Formation energy and band gap computed for a set of crystals of space group P2_1 that contain tin

The table lists the formation energy and band gap of 9 crystals of space group P2_1 that contain tin, calculated with PBE in VASP. The mean atomic mass was not a result of the calculations. It followed directly from the formula.

```
crystal    mean atomic mass (u)  formation energy (eV/atom)  band gap (eV)
Si3Ge3Sn2                 67.45                        0.09            0.0
CdAgIrSn                 132.80                       −0.01            0.0
FeWSn2                   119.28                        0.39            0.0
TiSnO4                    38.43                       −2.17            2.7
HfSi2SnO8                 40.11                       −2.56            3.3
InSn2                    117.41                        0.05            0.0
CoRuSn2                   99.36                        0.02            0.0
ZrSnO4                    45.66                       −2.26            2.9
SnCO4                     32.45                       −1.20            1.6
```

The calculated formation energy was highest for FeWSn2 (0.39 eV/atom) and lowest for HfSi2SnO8 (−2.56 eV/atom). Formation energy and band gap tended to move in opposite directions: where the formation energy was higher, the band gap was mostly smaller. Averaged over the 4 crystals that contain oxygen, the formation energy was −2.05 eV/atom. For the remaining crystals the mean was 0.11 eV/atom.